### Band gap on the k-point mesh and maximum atomic spin moment for a set of crystals that contain fluorine

The band gap on the k-point mesh and maximum atomic spin moment in this table were calculated for 10 crystals that contain fluorine with r2SCAN. The calculations were run in VASP. Structural relaxation had been done earlier, with PBE+U. Gaps under 0.1 eV are given as zero. Unlike the other columns, the mean atomic mass comes from the formula alone and not from the calculations.

| crystal | structure | mean atomic mass (u) | gap on the k-point mesh (eV) | max. spin moment of an atom (μB) |
|---|---|---|---|---|
| V4Pd2O9F2 | C2/m | 35.21 | 0.00 | 1.2 |
| LiVCuF6 | P321 | 26.16 | 0.00 | 1.6 |
| K4CoPd3F12 | P-1 | 38.13 | 0.00 | 2.7 |
| Rb3MnFe2F9 | P4/mmm | 39.60 | 0.90 | 4.6 |
| CrAg2F5 | C2/c | 45.34 | 1.84 | 2.9 |
| BaCoF4 | Cmc2_1 | 45.38 | 1.94 | 2.7 |
| MgCrAgF6 | P321 | 33.13 | 1.95 | 2.9 |
| ZnCrTl2F7 | Ima2 | 59.92 | 2.47 | 2.9 |
| Li2FeF5 | C2/c | 20.59 | 2.51 | 4.3 |
| LiHf2MnF11 | Cm | 41.86 | 4.20 | 4.6 |

In general, the band gap on the k-point mesh tends to be larger where the maximum atomic spin moment is larger, though not in every case. Not every pair follows the pattern. For Rb3MnFe2F9 and ZnCrTl2F7, the maximum atomic spin moments are 4.6 μB and 2.9 μB, so Rb3MnFe2F9 has the larger maximum atomic spin moment, yet the band gaps on the k-point mesh are 0.90 eV and 2.47 eV, and the band gap on the k-point mesh of Rb3MnFe2F9 is the smaller one.